Lattice parameter b, transverse speed of sound and mean nearest-neighbour distance of crystals of space group P2/m that contain nitrogen

The lattice parameter b, transverse speed of sound and mean nearest-neighbour distance given here for 11 crystals of space group P2/m that contain nitrogen are results of SevenNet-l3i5 calculations carried out with SevenNet.

| crystal | b (Å) | transverse speed of sound (km/s) | mean nearest-neighbour distance (Å) |
|---|---|---|---|
| HfWMo2N4 | 2.89 | 3.093 | 2.197 |
| YScIn2N4 | 3.36 | 3.453 | 2.338 |
| YScAl2N4 | 3.13 | 3.684 | 2.153 |
| Sc2AlIn3N6 | 3.22 | 3.761 | 2.221 |
| TiMo3N4 | 2.86 | 3.836 | 2.165 |
| YAl2InN4 | 3.16 | 3.860 | 2.144 |
| Sc2AlGa3N6 | 3.07 | 4.151 | 2.147 |
| YAl2GaN4 | 3.07 | 4.313 | 2.091 |
| Y3Sc2AlN6 | 3.30 | 4.449 | 2.278 |
| YSc2AlN4 | 3.22 | 4.688 | 2.234 |
| YSc4GaN6 | 3.22 | 4.797 | 2.238 |

The mean nearest-neighbour distance mostly increases along with the lattice parameter b. This does not hold for YAl2InN4 and HfWMo2N4. The lattice parameter b of YAl2InN4 is larger, 3.16 Å against 2.89 Å, while its mean nearest-neighbour distance is smaller, 2.144 Å against 2.197 Å. A mean nearest-neighbour distance of 2.338 Å is calculated for YScIn2N4, the largest value in the table. The smallest, 2.091 Å, belongs to YAl2GaN4.